Point defects in crystals that contain copper: distance to the site's neighbours, maximum atomic spin moment and change in volume per atom

Listed below are distance to the site's neighbours, maximum atomic spin moment and change in volume per atom of 14 point defects in crystals that contain copper. All values were calculated with PBEsol using VASP.

| crystal | crystal structure | defect | mean distance to neighbours (Å) | max. spin moment of an atom (μB) | change in volume (%) |
|---|---|---|---|---|---|
| Cs2CuF6 | Fm-3m | 25% Rb | 3.08 | 0.5 | -3.20 |
| Al2CoCu3 | R-3m | 8.33% Pt | 2.52 | 0.7 | 1.18 |
| Co5Cu | P-62m | 16.7% Ni | 2.44 | 1.6 | -0.20 |
| CeCu2Ge2 | I4/mmm | 10% Bi | 2.68 | 0.6 | 3.47 |
| CuCrO2 | C2/m | Co-doped, cell of 32 atoms | 1.92 | 2.7 | -0.99 |
| CoNiCu2 | I-4m2 | 20% Fe | 2.49 | 2.8 | 0.51 |
| CoCu | R-3m | 25% Al | 2.51 | 1.2 | 2.80 |
| Cu2ZnSnS4 | I-4 | Cr-doped, cell of 32 atoms | 2.22 | 2.1 | -2.43 |
| CuCSN | R3m | Mn-doped, cell of 32 atoms | 1.88 | 3.3 | 0.53 |
| AlCoCu2 | P4mm | Au-doped, cell of 32 atoms | 2.69 | 0.3 | 1.82 |
| CoCu2 | fluorite | 25% Ru | 2.44 | 1.4 | 3.16 |
| TiAlCu2 | Heusler | 12.5% V | 2.56 | 1.0 | -0.49 |
| CrCuS2 | R3m | 14.3% Co, +3% biaxial strain in the (0001) plane | 2.37 | 2.8 | -0.77 |
| Al2CuO4 | spinel | In-doped, cell of 28 atoms | 2.02 | 0.5 | 2.84 |

As a rule, though not in every case, the crystals with a larger distance to the site's neighbours have a smaller maximum atomic spin moment. An exception is CoNiCu2 with 20% Fe. Its distance to the site's neighbours, 2.49 Å, is larger than that of In-doped Al2CuO4, 2.02 Å, but its maximum atomic spin moment, 2.8 μB, is larger than the 0.5 μB of In-doped Al2CuO4. Maximum atomic spin moment ranges from 0.3 μB for Au-doped AlCoCu2 to 3.3 μB for Mn-doped CuCSN.